Here we collect the formation energy, minimum optical phonon frequency and mean nearest-neighbour distance of 12 crystals that contain silicon. Every value was calculated with PET-OMat-S, using UPET 0.3.1.

| crystal | structure | formation energy (eV/atom) | min. optical phonon at Γ (cm⁻¹) | mean nearest-neighbour distance (Å) |
|---|---|---|---|---|
| HfSiCN | R3m | -0.40 | 32.60 | 2.088 |
| Zr2Si3Sn2C3 | R3m | 0.22 | -56.59 | 2.204 |
| CoRuSi2 | P2_1 | -0.59 | 139.84 | 2.331 |
| VCrSi2 | P2_1 | -0.36 | 163.26 | 2.359 |
| Zr6AlSiC4 | P-6m2 | -0.83 | 54.92 | 2.404 |
| NiPd5Si2Ge | Amm2 | -0.59 | 38.06 | 2.425 |
| Si3Ge7 | R3m | 0.02 | 49.05 | 2.433 |
| PtIrSiGe | Pm | -0.55 | 53.63 | 2.457 |
| ZrSi2Ge3 | P3m1 | 0.18 | -25.80 | 2.459 |
| TiNbSi4 | Amm2 | -0.50 | 147.66 | 2.518 |
| PdSi2 | P6_3/mmc | 0.13 | -122.86 | 2.612 |
| SrY2Si2 | P4mm | -0.27 | 36.49 | 2.870 |

Looking down the formation energy column, the largest value belongs to Zr2Si3Sn2C3 (0.22 eV/atom) and the smallest to Zr6AlSiC4 (-0.83 eV/atom). On the whole, crystals with a higher formation energy have a lower minimum optical phonon frequency, though not every pair follows this. Not all crystals follow this pattern. The formation energy is higher for VCrSi2 (-0.36 eV/atom) than for NiPd5Si2Ge (-0.59 eV/atom), whereas the minimum optical phonon frequency of VCrSi2 (163.26 cm⁻¹) is higher than that of NiPd5Si2Ge (38.06 cm⁻¹). Si3Ge7 is a further exception. Its formation energy is higher than that of HfSiCN (0.02 eV/atom against -0.40 eV/atom), yet its minimum optical phonon frequency is higher than that of HfSiCN (49.05 cm⁻¹ against 32.60 cm⁻¹).

A quick reminder about the phonon frequencies listed here: a negative entry marks an imaginary frequency, and that tells us the structure is not stable in this form.